## Table of maximum atomic spin moment and Fermi velocity for crystals that contain vanadium

Listed are 7 crystals that contain vanadium. For each, maximum atomic spin moment and Fermi velocity were calculated with PBE+D3(BJ), using VASP.

| crystal | structure | max. spin moment of an atom (μB) | mean Fermi velocity (×10⁵ m/s) |
|---|---|---|---|
| VO2 | CdI2 type | 0.973 | 1.385 |
| VSe2 | R3m | 0.818 | 2.232 |
| VAuO2 | R-3m | 0.970 | 3.095 |
| VSBrCl | Imm2 | 1.276 | 1.292 |
| VSbCl | P3m1 | 0.965 | 1.917 |
| VAsBr | P3m1 | 0.674 | 2.242 |
| VSe2 | R-3m | 0.456 | 3.346 |

Of all entries, VSBrCl has the largest maximum atomic spin moment, at 1.276 μB, and VSe2 (R-3m) the smallest, at 0.456 μB. The data show a general tendency for Fermi velocity to fall as maximum atomic spin moment rises. One exception: maximum atomic spin moment is 0.970 μB for VAuO2 and 0.818 μB for VSe2 (R3m), while Fermi velocity is 3.095 ×10⁵ m/s for VAuO2 and 2.232 ×10⁵ m/s for VSe2 (R3m), so the Fermi velocity of VAuO2 is higher despite its larger maximum atomic spin moment. VAuO2 and VSbCl have nearly the same maximum atomic spin moment (0.970 μB and 0.965 μB) but clearly different Fermi velocity (3.095 ×10⁵ m/s and 1.917 ×10⁵ m/s).